Computed band gap and ionisation energy across films with (110) faces

This table covers 9 films with (110) faces. It shows band gap and ionisation energy. Each value is an r2SCAN result from VASP 6.6.1.

| crystal | crystal structure | film | band gap (eV) | ionisation energy (eV) |
|---|---|---|---|---|
| BAs(110) | zinc blende | 16.9 Å | 0.6 | 5.3 |
| PbTe(110) | rock salt | 13.7 Å | 1.1 | 4.9 |
| CsNa2Bi(110) | Heusler | 11.5 Å | 0.4 | 2.4 |
| Na2Se(110) | antifluorite | 9.7 Å | 2.6 | 4.8 |
| K2O(110) | antifluorite | 4.5 Å | 1.2 | 2.3 |
| GaCuTe2(110) | I-42d | 6.4 Å | 0.6 | 5.1 |
| InCuSe2(110) | I-42d | 4.1 Å | 1.6 | 5.5 |
| Si(110) | Ia-3 | 7.0 Å, H-capped | 1.4 | 4.8 |
| ZnO(110) | zinc blende | 8.0 Å | 1.6 | 6.1 |

No clear link between ionisation energy and band gap appears here. Of all the crystals here, ZnO(110) has the highest ionisation energy. Its value is 6.1 eV. The lowest ionisation energy is that of K2O(110), 2.3 eV.